Below are 7 crystals of space group Pm-3n with their formation energy and volume per atom. Each value was calculated in VASP with r2SCAN+rVV10.

```
crystal  formation energy (eV/atom)  volume per atom (Å³)
Ta3Pb                        0.2057                 19.00
NiMo3                        0.0706                 14.28
Mo3Sn                        0.0286                 16.47
Ta3Sn                       −0.0983                 18.50
PtMo3                       −0.0994                 15.45
Nb3Sn                       −0.2477                 18.76
AlMo3                       −0.2534                 15.09
```

Ta3Pb has the largest volume per atom in the table, 19.00 Å³. NiMo3 has the smallest volume per atom, 14.28 Å³. The volume per atom does not follow the formation energy in any clear way in these data. For the 4 crystals that contain molybdenum, the volume per atom averages 15.32 Å³. For the remaining crystals it averages 18.75 Å³.